### Computed values of estimated Vickers hardness and minimum optical phonon frequency across crystals that contain silicon

Calculations with SevenNet-0 in SevenNet 0.13.0 were carried out for 11 crystals that contain silicon. The table gives the resulting estimated Vickers hardness and minimum optical phonon frequency.

| crystal | structure | estimated Vickers hardness (GPa) | min. optical phonon at Γ (cm⁻¹) |
|---|---|---|---|
| Si2Ge3Sn | Imm2 | 2.8 | 66.7 |
| Si7C | P-4m2 | 6.3 | 127.3 |
| Si7Ge4Sn | Cm | 4.7 | 66.9 |
| Si2Ge2Sn | Cm | 3.1 | 56.2 |
| Si5Ge6Sn | Pmm2 | 3.8 | 52.4 |
| Si8Ge5C | R3m | 5.0 | 45.0 |
| Si3Ge2SnN8 | C2 | 13.9 | 115.8 |
| Si7Ge3 | Cm | 5.7 | 95.5 |
| Si4Ge3Sn3 | Imm2 | 2.8 | 40.5 |
| Si3Ge3N8 | C2 | 17.3 | 170.2 |
| SiGe3 | P-4m2 | 3.6 | 55.6 |

There is a general tendency for the minimum optical phonon frequency to be higher in crystals with a higher estimated Vickers hardness. The tendency does not hold for Si8Ge5C and Si2Ge3Sn: with 5.0 GPa the estimated Vickers hardness of Si8Ge5C is higher than the 2.8 GPa of Si2Ge3Sn, while the minimum optical phonon frequency of Si8Ge5C, 45.0 cm⁻¹, is lower than that of Si2Ge3Sn, 66.7 cm⁻¹. Another exception is found for Si5Ge6Sn and Si2Ge2Sn. Although Si5Ge6Sn has the higher estimated Vickers hardness, at 3.8 GPa against 3.1 GPa, its minimum optical phonon frequency of 52.4 cm⁻¹ is lower than the 56.2 cm⁻¹ obtained for Si2Ge2Sn.